Calculated bulk modulus and shear modulus across crystals of two elements

The table lists the bulk modulus and shear modulus of 9 crystals of two elements, which we calculate with PET-OMat-S in UPET 0.3.1.

| crystal | structure | bulk modulus (GPa) | shear modulus (GPa) |
|---|---|---|---|
| NaI | zinc blende | 11 | 2 |
| TlSe | I4/mcm | 20 | 8 |
| Li2Mg | Cmcm | 20 | 8 |
| CdSb2 | Pna2_1 | 30 | 14 |
| Si3Ge | Fmm2 | 74 | 37 |
| AlFe3 | Fm-3m | 130 | 48 |
| GaRu3 | Fm-3m | 232 | 56 |
| TiW4 | C2/m | 251 | 90 |
| CoNi7 | Fm-3m | 195 | 95 |

A higher bulk modulus tends to go with a higher shear modulus in this set. One exception involves GaRu3 and CoNi7. The bulk modulus of GaRu3 is higher (232 GPa against 195 GPa), but its shear modulus is lower (56 GPa against 95 GPa).